**Debye temperature, elastic constant C11 and bulk modulus of crystals of four elements, calculated values**

The table lists the Debye temperature, elastic constant C11 and bulk modulus of 7 crystals of four elements, calculated with PET-OMat-S in UPET 0.3.1.

| crystal | structure | elastic Debye temperature (K) | C11 (GPa) | bulk modulus (GPa) |
|---|---|---|---|---|
| Ga2InBi2P | I-4m2 | 171.8 | 60.2 | 39.2 |
| MgHgTeSe | P4/mmm | 208.6 | 90.9 | 51.0 |
| AlGaInP3 | P6_3mc | 382.8 | 125.2 | 70.2 |
| NbAlRhRu | P4mm | 384.6 | 276.2 | 205.5 |
| Ta2ReMoP4 | P3m1 | 451.2 | 298.7 | 210.5 |
| Li2TaPO6 | R-3 | 731.1 | 334.7 | 180.8 |
| ScAl2InN4 | R3m | 732.7 | 405.0 | 208.2 |

The elastic constant C11 is highest for ScAl2InN4 (405.0 GPa) and lowest for Ga2InBi2P (60.2 GPa). The ranking by Debye temperature coincides with the ranking by elastic constant C11 for every crystal in the table. AlGaInP3 and NbAlRhRu are close in Debye temperature (382.8 K versus 384.6 K) but differ clearly in elastic constant C11 (125.2 GPa versus 276.2 GPa).